Using VASP with rev-vdW-DF2, I obtained lattice parameter a and band gap for 11 crystals of space group Pc. These are listed in the table.

| crystal | a (Å) | band gap (eV) |
|---|---|---|
| SnPbCl2O2 | 6.347 | 2.25 |
| GaSeBr7 | 6.540 | 1.99 |
| GePbO2 | 4.973 | 1.57 |
| GeSnSeS | 7.891 | 0.84 |
| Ge4Se3S | 5.830 | 0.78 |
| Sn2Se3S | 6.047 | 0.47 |
| As4SeO | 6.247 | 0.00 |
| PdPtTeSe3 | 7.489 | 0.00 |
| Pd2TeSe3 | 6.353 | 0.00 |
| Pd2Se3S | 5.877 | 0.00 |
| As4SeS | 6.371 | 0.00 |

With lattice parameters a of 6.347 Å and 6.353 Å, SnPbCl2O2 and Pd2TeSe3 are nearly alike in this respect, but not in band gap, which is 2.25 eV and 0.00 eV. Comparing the lattice parameter a with the band gap, I find no consistent pattern. For the 3 crystals that contain palladium, the band gap averages 0.00 eV. For all other crystals in the table it averages 0.99 eV.